Crystals of four elements: effective hole mass, band gap and effective electron mass

For 8 crystals of four elements, effective hole mass, band gap and effective electron mass were calculated with PBE+D4 using VASP 6.6.1. The results are tabulated below. All structures had been relaxed with PBE before these calculations.

```
crystal      structure  hole mass (mₑ)  band gap (eV)  electron mass (mₑ)
Na6IBrO2        P4/mmm             1.3           1.90                0.29
AlGaIn2O6        P-6m2             1.9           1.66                0.22
Zn6Al3GaO12         Cm             1.2           1.46                0.24
MgZn2Cd3S6        P3m1             0.5           1.37                0.16
MgCdSeS           P3m1             0.4           1.20                0.16
Zn2CdHgS4         P3m1             0.3           0.65                0.10
MgZnCd2O4           Pm             0.4           0.54                0.14
GaTlTeS             Pm             0.9           0.31                0.22
```

Where the band gap is larger, the effective hole mass is mostly larger as well. The trend does not hold for MgCdSeS and GaTlTeS. With 1.20 eV against 0.31 eV, the band gap of MgCdSeS is larger, while its effective hole mass, 0.4 mₑ against 0.9 mₑ, is smaller. Of the crystals listed, 4 contain sulfur. Their mean band gap is 0.88 eV, compared with 1.39 eV for the others. Na6IBrO2 has the largest band gap in the table, 1.90 eV. The smallest band gap, 0.31 eV, belongs to GaTlTeS. The band gaps here come from PBE+D4, which usually gives smaller values than measurement.